# Work function and density of states near the Fermi level of films with (0001) faces, calculated

Scope: 15 films with (0001) faces. Quantities: work function and density of states near the Fermi level. All were calculated with r2SCAN in VASP. The crystal structures were relaxed beforehand with PBEsol.

| crystal | crystal structure | film | work function (eV) | DOS within 0.2 eV of the Fermi level (states/eV per atom) |
|---|---|---|---|---|
| BaSn3(0001) | – | 8 Å, Sn at the surface | 3.62 | 0.6 |
| SnPb3(0001) | – | 11 Å, Pb at the surface | 3.96 | 0.5 |
| NbSi2(0001) | – | 9 Å, Nb at the surface | 3.98 | 0.7 |
| VSi2(0001) | P6_222 | 16.9 Å | 4.15 | 0.7 |
| Ti3In(0001) | P6_3/mmc | 7.1 Å | 4.23 | 2.0 |
| ReW3(0001) | R-3m | 5.4 Å | 4.34 | 0.8 |
| ZrTi3(0001) | P6_3/mmc | 9.4 Å | 4.44 | 1.5 |
| HfTi3(0001) | – | 9 Å, Hf at the surface | 4.54 | 1.4 |
| Ni3Sn(0001) | P6_3/mmc | 4.2 Å | 4.69 | 1.4 |
| CoNi2(0001) | P-3m1 | 18.0 Å | 4.75 | 1.0 |
| TaCo3(0001) | R-3m | 4.1 Å | 4.90 | 0.7 |
| Ni(0001) | – | 10 Å, Ni at the surface | 4.92 | 1.5 |
| PdRu2(0001) | – | 13 Å, Pd at the surface | 4.98 | 1.0 |
| AgAuPd(0001) | – | 14 Å, Pd at the surface | 5.16 | 0.4 |
| Co2Ni(0001) | CdI2 type | 12.0 Å | 5.20 | 1.1 |

In this table the work function and the density of states near the Fermi level show no clear relation.